Below are the lattice parameter a and density of 6 crystals of space group P4_2nm, as calculated using MACE-MPA-0+D3(BJ) in MACE. Mean atomic masses are taken from the formulae rather than from the calculations.

```
crystal	mean atomic mass (u)	a (Å)	density (g/cm³)
TiTaAlO6	39.1	4.5878	6.23
TiTaGaO6	43.8	4.6486	6.71
MgTaNbO6	43.8	4.7599	6.25
H2S	11.4	4.6407	1.32
ScTiTaO6	41.1	4.7326	5.94
H2O	6.0	3.4640	1.49
```

- The density ranges from 1.32 g/cm³ for H2S to 6.71 g/cm³ for TiTaGaO6.
- On the whole, crystals with a higher mean atomic mass also have a higher density.
- This does not hold for every pair. H2S has the higher mean atomic mass (11.4 u against 6.0 u for H2O), yet its density is lower: 1.32 g/cm³ against 1.49 g/cm³.
- H2S has heavier atoms than H2O yet the lower density. This is due to its larger volume per atom, 14.34 Å³ as opposed to 6.69 Å³.
- The 3 crystals that contain titanium have a mean density of 6.29 g/cm³, against 3.02 g/cm³ for the remainder.

Whether each of these crystals can actually be prepared is not shown by such calculations, and some of them are purely hypothetical.